Computed values: effective electron mass and minimum direct gap of crystals that contain sodium

In this example, SIESTA and PBE were used to calculate the effective electron mass and minimum direct gap for 17 crystals that contain sodium, and the results are collected in the table below.

| crystal | structure | electron mass (mₑ) | minimum direct gap (eV) |
|---|---|---|---|
| Na3Ag2Cl5 | R-3m | 0.387 | 2.85 |
| NaCa2Nb3O10 | P4/mmm | 0.463 | 1.99 |
| NaI | rock salt | 0.288 | 3.78 |
| Na2TaNbSe6 | R3 | 0.547 | 0.85 |
| Na4TaSbAs4 | I222 | 0.665 | 1.29 |
| NaLaHf2O6 | Amm2 | 0.909 | 3.97 |
| Na2TaNbS6 | R3 | 0.494 | 0.99 |
| NaCl | rock salt | 0.402 | 5.05 |
| NaReO4 | I4_1/a | 2.946 | 3.77 |
| Na3NbO8 | I-42m | 1.834 | 2.69 |
| Cs2NaYF6 | Fm-3m | 0.451 | 6.96 |
| NaLiP2F12 | R-3m | 0.729 | 6.90 |
| K2NaAsCl6 | Fm-3m | 0.554 | 3.20 |
| NaCuBrCl | R3m | 0.289 | 1.52 |
| NaNbSO2 | P4/mmm | 0.246 | 0.86 |
| Na2TaNbO6 | P4/m | 0.422 | 2.10 |
| Na6BiSbO8 | P2 | 0.419 | 0.94 |

A quick scan shows that the minimum direct gap ranges from 0.85 eV for Na2TaNbSe6 up to 6.96 eV for Cs2NaYF6. Comparing effective electron mass and minimum direct gap in this table, no clear relation between the two appears. On average, the minimum direct gap is 1.31 eV for the 4 crystals that contain tantalum and 3.42 eV for the remaining ones.